The table below lists the ionisation energy and band gap of 10 films that contain scandium, all calculated with PBE in VASP. All geometries were taken from earlier relaxations with PBEsol.

| crystal | crystal structure | film | ionisation energy (eV) | band gap (eV) |
|---|---|---|---|---|
| ScPO4(110) | I4_1/amd | 7.0 Å | 7.791 | 4.19 |
| La2ScAlO6(11-20) | R-3 | 8.3 Å | 5.854 | 3.63 |
| Li2ScInO4(100) | I-4m2 | 4.2 Å | 5.306 | 2.47 |
| Sc2AlGa3N6(10-10) | P31m | 14.8 Å | 4.185 | 2.01 |
| ScGaN2(11-20) | R3m | 5.0 Å | 4.254 | 1.19 |
| Sc4InN5(110) | C2/m | 12.1 Å | 3.899 | 0.91 |
| Sc2AlN3(001) | Immm | 9.2 Å | 3.276 | 0.88 |
| ScIn2N3(110) | – | 11 Å, Sc at the surface | 3.473 | 0.63 |
| ScInN2(11-20) | R-3m | 9.8 Å | 4.202 | 0.47 |
| ScAlInN3(11-20) | P3m1 | 9.4 Å | 4.169 | 0.38 |

Looking down the band gap column, the values run from 0.38 eV for ScAlInN3(11-20) up to 4.19 eV for ScPO4(110). As a general tendency, where the band gap is larger, the ionisation energy is higher too. Compare Sc4InN5(110) with ScInN2(11-20): Sc4InN5(110) has the larger band gap, 0.91 eV as against 0.47 eV, and yet its ionisation energy (3.899 eV) is lower than that of ScInN2(11-20) (4.202 eV). If we group together the 3 crystals that contain oxygen, their band gaps average 3.43 eV. The other crystals average 0.92 eV.